# Calculated density and mean nearest-neighbour distance of crystals of three elements

For 13 crystals of three elements, the table gives the density and mean nearest-neighbour distance as we calculate them with PET-MAD-S 1.6, using UPET 0.3.1. The column of mean atomic masses needs no calculation, since the formula fixes it.

| crystal | density (g/cm³) | mean atomic mass (u) | mean nearest-neighbour distance (Å) |
|---|---|---|---|
| GaInBi2 (R3m) | 7.09 | 150.6 | 2.79 |
| Cs2PdI6 (I4/mmm) | 4.98 | 126.0 | 2.99 |
| PbSeS (P4/mbm) | 6.87 | 106.1 | 2.53 |
| KHgAs (P6_3/mmc) | 5.86 | 104.9 | 2.96 |
| Ca2AuSb (Heusler) | 6.33 | 99.7 | 3.24 |
| TaVSe5 (P-1) | 6.74 | 89.5 | 2.43 |
| HgGeO3 (R32) | 9.13 | 64.2 | 1.98 |
| Al3In2P5 (R3m) | 3.43 | 46.5 | 2.41 |
| LaScO3 (P6_3/mmc) | 5.14 | 46.4 | 2.13 |
| Al5As3P2 (Imm2) | 3.19 | 42.2 | 2.41 |
| Al4SbP3 (R3m) | 2.97 | 40.3 | 2.40 |
| Al2BP3 (I-4m2) | 2.50 | 26.3 | 2.21 |
| KAlO2 (Fd-3m) | 2.56 | 24.5 | 2.12 |

We see mean atomic mass and density move together in most rows: a crystal with a higher mean atomic mass usually has a higher density. The tendency does not hold for Cs2PdI6 and HgGeO3. Although Cs2PdI6 has the higher mean atomic mass of the two, 126.0 u against 64.2 u, its density of 4.98 g/cm³ is lower than the 9.13 g/cm³ of HgGeO3.

The volume per atom of Cs2PdI6 is 42.003 Å³, while that of HgGeO3 is 11.685 Å³. This difference outweighs the heavier atoms of Cs2PdI6 and makes it the less dense crystal. Al2BP3 gives the lowest density we find in this table, 2.50 g/cm³, while HgGeO3 gives the highest density, 9.13 g/cm³. Among the crystals that contain aluminium, 5 in all, the mean density is 2.93 g/cm³. For the rest it is 6.52 g/cm³.